### Calculated density and elastic constant C12 of crystals that contain bismuth

The table lists the density and elastic constant C12 of 9 crystals that contain bismuth, calculated with LDA in CP2K.

| crystal | density (g/cm³) | C12 (GPa) |
|---|---|---|
| Al3BiO6 (R3) | 6.5 | 146.16 |
| ScAlBi2O6 (P-6m2) | 7.2 | 139.00 |
| TiCoBi (half-Heusler) | 10.2 | 90.36 |
| Al3GaBiAs3 (R3m) | 5.0 | 43.91 |
| TlBiS2 (P6_3/mmc) | 7.8 | 38.61 |
| Al2InBiAs2 (P3m1) | 5.5 | 37.34 |
| Bi3SbS6 (R3m) | 6.5 | 31.72 |
| AlIn2Bi3 (P3m1) | 7.1 | 29.29 |
| ScBi (rock salt) | 8.3 | 23.28 |

- No consistent trend connects the elastic constant C12 with the density in this table.
- The mean density is 6.3 g/cm³ for the 5 crystals that contain aluminium and 8.2 g/cm³ for all other crystals in the table.
- TiCoBi shows the highest density in the table (10.2 g/cm³), while Al3GaBiAs3 shows the lowest density (5.0 g/cm³).